Calculated shear modulus and volume per atom of crystals with the antifluorite structure

Table entries give the shear modulus and volume per atom for 11 crystals with the antifluorite structure. These values come from PBE calculations carried out in Quantum ESPRESSO 7.5.

```
crystal  shear modulus (GPa)  volume per atom (Å³)
Cs2S                       6                  46.1
Ba2Si                     12                  42.4
Sr2Si                     18                  37.1
Ca2Si                     25                  30.6
Li2Te                     19                  22.9
K2O                       13                  22.4
Mg2Si                     46                  21.4
Al2Pt                     39                  17.5
Al2Pd                     33                  17.5
Al2Cu                     55                  16.1
Na2O                      30                  14.7
```

The shear modulus ranges from 6 GPa for Cs2S to 55 GPa for Al2Cu. In general, the volume per atom falls as the shear modulus rises, though not in every case. The tendency does not hold for Mg2Si and Na2O. Of the two, Mg2Si has the higher shear modulus, at 46 GPa compared with 30 GPa. Its volume per atom, however, is larger: 21.4 Å³ compared with 14.7 Å³. Down the group, the shear modulus falls at each step: Mg2Si 46 GPa, Ca2Si 25 GPa, Sr2Si 18 GPa, Ba2Si 12 GPa.